### Elastic constant C12 and formation energy of crystals of space group P4/mmm

The table listed the elastic constant C12 and formation energy of 10 crystals of space group P4/mmm, calculated with MACE-MPA-0 in MACE.

| crystal | C12 (GPa) | formation energy (eV/atom) |
|---|---|---|
| NaYBiI | 39.7 | -0.9574 |
| Al2CuAg | 82.5 | -0.0946 |
| ScBN2 | 100.6 | -0.0015 |
| MnFe4Co3 | 137.9 | -0.0035 |
| V6Zn2SeC | 12.5 | 0.2556 |
| Ni2AuSn | 94.8 | -0.0925 |
| BaCaRu2O6 | 150.5 | -1.8373 |
| CrAlNi6 | 72.5 | -0.2294 |
| ZrHfSiC | 154.1 | -0.3427 |
| ZrAlSiC | 141.8 | 0.1665 |

V6Zn2SeC showed the highest formation energy in the table (0.2556 eV/atom), while the lowest formation energy, -1.8373 eV/atom, was found for BaCaRu2O6. In these data, the formation energy did not follow the elastic constant C12 in any recognisable way.